Results for crystals of three elements: mean nearest-neighbour distance and density

Using the unnamed code at the PBEsol level, I obtained the mean nearest-neighbour distance and density of 15 crystals of three elements, as listed below. I obtained the mean atomic mass from the formula of each crystal, not from the calculations.

```json
[
  {"crystal": "Al3SbAs2", "structure": "I-4m2", "mean nearest-neighbour distance (Å)": 2.5052, "density (g/cm³)": 3.929, "mean atomic mass (u)": 59},
  {"crystal": "MgV2O4", "structure": "I4_1/amd", "mean nearest-neighbour distance (Å)": 1.9557, "density (g/cm³)": 4.380, "mean atomic mass (u)": 27},
  {"crystal": "CdZnS2", "structure": "I-42d", "mean nearest-neighbour distance (Å)": 2.3739, "density (g/cm³)": 4.615, "mean atomic mass (u)": 60},
  {"crystal": "B3BiO6", "structure": "C2", "mean nearest-neighbour distance (Å)": 1.4502, "density (g/cm³)": 4.808, "mean atomic mass (u)": 34},
  {"crystal": "NaZn2Ge2", "structure": "I4/mmm", "mean nearest-neighbour distance (Å)": 2.6379, "density (g/cm³)": 5.323, "mean atomic mass (u)": 60},
  {"crystal": "TaNb3O10", "structure": "Cm", "mean nearest-neighbour distance (Å)": 1.9259, "density (g/cm³)": 5.346, "mean atomic mass (u)": 44},
  {"crystal": "Ti2Pb3S7", "structure": "I4/mmm", "mean nearest-neighbour distance (Å)": 2.5182, "density (g/cm³)": 5.961, "mean atomic mass (u)": 78},
  {"crystal": "NiPdSi2", "structure": "Pmc2_1", "mean nearest-neighbour distance (Å)": 2.3249, "density (g/cm³)": 6.981, "mean atomic mass (u)": 55},
  {"crystal": "BaRuO3", "structure": "P6_3/mmc", "mean nearest-neighbour distance (Å)": 2.1521, "density (g/cm³)": 7.225, "mean atomic mass (u)": 57},
  {"crystal": "ZrHf2Se6", "structure": "Immm", "mean nearest-neighbour distance (Å)": 2.7383, "density (g/cm³)": 7.580, "mean atomic mass (u)": 102},
  {"crystal": "VMoC", "structure": "P2/m", "mean nearest-neighbour distance (Å)": 2.0419, "density (g/cm³)": 7.682, "mean atomic mass (u)": 53},
  {"crystal": "ZrCo6Ge6", "structure": "P6/mmm", "mean nearest-neighbour distance (Å)": 2.4263, "density (g/cm³)": 8.816, "mean atomic mass (u)": 68},
  {"crystal": "ScPtBi", "structure": "half-Heusler", "mean nearest-neighbour distance (Å)": 2.7918, "density (g/cm³)": 11.128, "mean atomic mass (u)": 150},
  {"crystal": "HfTiPd6", "structure": "P4/mmm", "mean nearest-neighbour distance (Å)": 2.7426, "density (g/cm³)": 11.990, "mean atomic mass (u)": 108},
  {"crystal": "Al2Pt9Ge", "structure": "P4/mmm", "mean nearest-neighbour distance (Å)": 2.7297, "density (g/cm³)": 17.751, "mean atomic mass (u)": 157}
]
```

In this table Al2Pt9Ge has the highest density, 17.751 g/cm³, and Al3SbAs2 the lowest, 3.929 g/cm³. Crystals with a higher density mostly have a higher mean atomic mass as well.

Not every pair follows this. For VMoC the density is 7.682 g/cm³ and for CdZnS2 it is 4.615 g/cm³, so VMoC has the higher density, yet the mean atomic mass of VMoC, 53 u, is lower than that of CdZnS2, 60 u. Density is mean atomic mass over volume per atom. The mean mass is higher for CdZnS2, but its volume per atom of 21.8 Å³ exceeds the 11.4 Å³ of VMoC by enough to make CdZnS2 less dense. Comparing TaNb3O10 with Al3SbAs2 gives another exception: although TaNb3O10 has the higher density, 5.346 g/cm³ against 3.929 g/cm³, its mean atomic mass (44 u) is lower than that of Al3SbAs2 (59 u). More room per atom makes Al3SbAs2 the less dense crystal, even with its heavier atoms: the volume per atom is 24.8 Å³ for Al3SbAs2 and 13.7 Å³ for TaNb3O10. Split into two groups, the table gives a mean density of 10.630 g/cm³ for the 3 crystals that contain germanium and 6.802 g/cm³ for all others.